# Results: volume per atom, minimum optical phonon frequency, density and maximum zone-centre phonon frequency without LO shift for crystals of two elements

The table below lists the volume per atom, minimum optical phonon frequency, density and maximum zone-centre phonon frequency without LO shift of 8 crystals of two elements, which I calculated with r2SCAN in GPAW.

| crystal | volume per atom (Å³) | min. optical phonon at Γ (cm⁻¹) | density (g/cm³) | max. phonon at Γ, no LO shift (cm⁻¹) |
|---|---|---|---|---|
| Al3Pt2 (P-3m1) | 16.039 | 111.9 | 9.755 | 356.8 |
| NbP (WC type) | 16.022 | 312.6 | 6.420 | 367.1 |
| GaSb (wurtzite) | 28.669 | 42.5 | 5.545 | 227.3 |
| SrSi2 (P4_132) | 23.409 | 66.5 | 3.400 | 414.0 |
| BN (wurtzite) | 5.887 | 486.8 | 3.500 | 1145.6 |
| Cd2Si (antifluorite) | 21.961 | 101.8 | 6.375 | 179.4 |
| SiGe3 (P6_3mc) | 22.127 | 55.4 | 4.615 | 402.3 |
| Ta2C (CdI2 type) | 13.825 | 122.1 | 14.970 | 647.9 |

I get the largest volume per atom for GaSb, at 28.669 Å³, and the smallest volume per atom for BN, at 5.887 Å³. On the whole, the volume per atom is smaller where the minimum optical phonon frequency is higher. An exception is NbP: its minimum optical phonon frequency is higher than that of Ta2C (312.6 cm⁻¹ against 122.1 cm⁻¹), yet its volume per atom is larger (16.022 Å³ against 13.825 Å³).